Calculated Poisson's ratio, mean nearest-neighbour distance and elastic constant C44 of crystals that contain mercury

This table holds 15 crystals that contain mercury. Its columns give the Poisson's ratio, mean nearest-neighbour distance and elastic constant C44. All values came from Stillinger-Weber calculations in LAMMPS.

| crystal | Poisson's ratio | mean nearest-neighbour distance (Å) | C44 (GPa) |
|---|---|---|---|
| Cd3HgTe4 (P-43m) | 0.3104 | 2.801 | 22 |
| CdHg3Te4 (P-43m) | 0.3350 | 2.798 | 19 |
| Hg4Te3Se (P-4m2) | 0.3462 | 2.742 | 19 |
| Hg5Te4S (R3m) | 0.3498 | 2.712 | 14 |
| Hg5Te2Se3 (R3m) | 0.3444 | 2.666 | 15 |
| Cd3HgTeSe3 (P3m1) | 0.2871 | 2.641 | 23 |
| Cd3HgSe4 (P-43m) | 0.2769 | 2.622 | 32 |
| Hg4TeSe2S (P-42m) | 0.3430 | 2.606 | 22 |
| Hg2SeS (P-4m2) | 0.3399 | 2.566 | 26 |
| Cd7HgTe2S6 (P3m1) | 0.2695 | 2.555 | 29 |
| Hg5SeS4 (R3m) | 0.3413 | 2.544 | 21 |
| Cd5HgSeS5 (P31m) | 0.2482 | 2.534 | 34 |
| ZnHg3Se2S2 (P3m1) | 0.3361 | 2.514 | 22 |
| Zn2Cd3HgS6 (P3m1) | 0.2915 | 2.429 | 32 |
| Zn5Hg2TeS6 (R3m) | 0.3492 | 2.403 | 25 |

The elastic constant C44 was highest for Cd5HgSeS5 (34 GPa) and lowest for Hg5Te4S (14 GPa). We saw a tendency in the table. Where the elastic constant C44 was higher, the Poisson's ratio was mostly lower. Compare Zn5Hg2TeS6 with CdHg3Te4. The elastic constant C44 of Zn5Hg2TeS6 was 25 GPa, that of CdHg3Te4 was 19 GPa. The Poisson's ratio came to 0.3492 and 0.3350. So the Poisson's ratio of Zn5Hg2TeS6 was higher, against the tendency.